The table below lists the distance to the site's neighbours and maximum atomic spin moment of 18 point defects in crystals that contain selenium, calculated with r2SCAN+rVV10 in the unnamed code.

| crystal | crystal structure | defect | mean distance to neighbours (Å) | max. spin moment of an atom (μB) |
|---|---|---|---|---|
| PdSeS | P2_1/c | N-doped, cell of 24 atoms | 1.977 | 0.34 |
| InSe | P-6m2 | B-doped, cell of 32 atoms | 2.273 | 0.30 |
| WMo2Te4Se2 | P3m1 | P-doped, cell of 63 atoms | 2.372 | 0.23 |
| GaCuSe2 | I-42d | Fe-doped, cell of 32 atoms | 2.405 | 3.61 |
| InCuSe2 | I-42d | Mo-doped, cell of 32 atoms | 2.456 | 0.82 |
| ZnSe | wurtzite | Pt-doped, cell of 36 atoms | 2.493 | 0.87 |
| MnGa2Se4 | I-4 | Cr-doped, cell of 35 atoms | 2.506 | 4.42 |
| MgMnCr4Se8 | F-43m | Co-doped, cell of 28 atoms | 2.529 | 4.34 |
| CdSe | wurtzite | Mn-doped, cell of 36 atoms | 2.538 | 4.44 |
| SnSe2 | CdI2 type | Cu-doped, cell of 27 atoms | 2.547 | 0.26 |
| W4Te3Se5 | Pm | Fe-doped, cell of 24 atoms | 2.552 | 2.67 |
| HfSe2 | CdI2 type | 25% Ru | 2.559 | 1.15 |
| Al4SeC2S | I-4 | Sb-doped, cell of 64 atoms | 2.577 | 0.25 |
| V2Mo2Te7Se | P3m1 | 16.7% Fe | 2.642 | 2.33 |
| Mo4Te4Se3S | P3m1 | Fe-doped, cell of 48 atoms | 2.650 | 2.60 |
| GeSn2Se5S | – | 7.14% In, sheet | 2.702 | 0.18 |
| VWTe2Se2 | P-6m2 | Sb-doped, cell of 24 atoms | 2.747 | 1.11 |
| GeSb2Te2Se2 | – | Bi-doped, sheet, cell of 28 atoms | 2.968 | 0.09 |

For the crystals listed, the distance to the site's neighbours varies without any clear dependence on the maximum atomic spin moment. The largest maximum atomic spin moment belongs to Mn-doped CdSe (4.44 μB), the smallest to Bi-doped GeSb2Te2Se2 (0.09 μB).